This table covers 9 crystals of three elements. The columns give effective electron mass, effective hole mass and minimum direct gap, calculated with optB88-vdW in VASP. Before these calculations, the structures had been relaxed with PBE. The mean atomic mass follows directly from the formula. It was not calculated.

```
crystal          electron mass (mₑ)  hole mass (mₑ)  minimum direct gap (eV)  mean atomic mass (u)
HfSiO4 (I4_1md)                0.51            1.84                      3.2                    45
SnSiO4 (I4_1md)                0.27            1.48                      2.2                    35
Ga5AsP4 (Imm2)                 0.07            0.16                      1.1                    55
ZrTi3O8 (P-4m2)                0.70            2.12                      2.2                    30
MgSiO3 (C2/m)                  0.43            2.70                      4.8                    20
NbSbO5 (Cc)                    0.79            3.48                      2.1                    42
Na2SO4 (Cmcm)                  0.53            3.61                      5.1                    20
Na2WO4 (Cmcm)                  0.66            4.03                      4.6                    42
ZrSiC2 (P6_3mc)                0.50            0.73                      0.9                    36
```

Crystals with a larger minimum direct gap mostly have a larger effective hole mass as well. Compare HfSiO4 and NbSbO5. For HfSiO4, the minimum direct gap is 3.2 eV, for NbSbO5 it is 2.1 eV. So the minimum direct gap of HfSiO4 is larger. But the effective hole mass of HfSiO4, 1.84 mₑ, is smaller than that of NbSbO5, 3.48 mₑ. Na2SO4 has the largest minimum direct gap in the table, 5.1 eV. The smallest minimum direct gap belongs to ZrSiC2, with 0.9 eV.